For this report I calculated the band gap, mean nearest-neighbour distance and extinction coefficient at 193 nm of 14 crystals that contain silicon, using PBEsol in VASP, and the results are gathered in the table below. The band gaps here come from PBEsol, which usually underestimates them compared with measurement.

| crystal | band gap (eV) | mean nearest-neighbour distance (Å) | extinction coefficient at 193 nm |
|---|---|---|---|
| Cd2Si (antifluorite) | 0.00 | 2.757 | 1.944 |
| Mg7CdSi4 (P-43m) | 0.00 | 2.730 | 2.028 |
| Nb3Si (Pm-3n) | 0.00 | 2.604 | 2.609 |
| Nb5Si3 (P6_3/mcm) | 0.00 | 2.593 | 2.302 |
| CdCu2SiTe4 (Aem2) | 0.21 | 2.577 | 2.232 |
| SiSnAs2 (I-42d) | 0.00 | 2.499 | 2.373 |
| IrSi (Pnma) | 0.00 | 2.412 | 2.291 |
| Mo2Si (P-31m) | 0.00 | 2.403 | 2.473 |
| CuAgHgSiSe4 (I-4) | 0.00 | 2.403 | 1.881 |
| Si3Sn3P8 (Pm) | 0.00 | 2.316 | 2.477 |
| Ca2AgAu3Si2S8 (P2) | 0.73 | 2.277 | 1.847 |
| CaAu2SiS4 (I222) | 0.91 | 2.274 | 1.812 |
| Si2PN3 (P2_1) | 1.81 | 1.651 | 1.982 |
| SiN2 (Pa-3) | 5.09 | 1.607 | 0.311 |

There is a general tendency for the band gap to be smaller where the extinction coefficient at 193 nm is higher. One exception concerns CdCu2SiTe4 and CuAgHgSiSe4. The extinction coefficient at 193 nm is higher for CdCu2SiTe4 (2.232) than for CuAgHgSiSe4 (1.881), while the band gap of CdCu2SiTe4, at 0.21 eV, is larger than that of CuAgHgSiSe4, at 0.00 eV. Of the crystals in the table, Nb3Si has the highest extinction coefficient at 193 nm (2.609) and SiN2 has the lowest extinction coefficient at 193 nm (0.311).